The following table holds 10 crystals of space group P3m1. For each of them the minimum direct gap and lattice parameter a were calculated with r2SCAN+D4, and the program used was VASP 6.6.1.

```
crystal     minimum direct gap (eV)   a (Å)
Zn2NCl                         0.32  3.4248
Ga4Se3S                        1.53  3.7129
GaTlS2                         0.81  3.7502
Al4Te2SeS                      1.87  3.8722
CdZnS2                         1.90  3.9502
AlInP2                         2.11  3.9938
AlGa2As3                       1.32  3.9964
Zn4Te3Se                       1.15  4.2198
Cd6TeSe3S2                     0.40  4.3146
GaAlSb2                        0.54  4.3228
```

Knowing the lattice parameter a of a crystal in this table tells us little about its minimum direct gap. The minimum direct gap is largest for AlInP2, at 2.11 eV, and smallest for Zn2NCl, at 0.32 eV.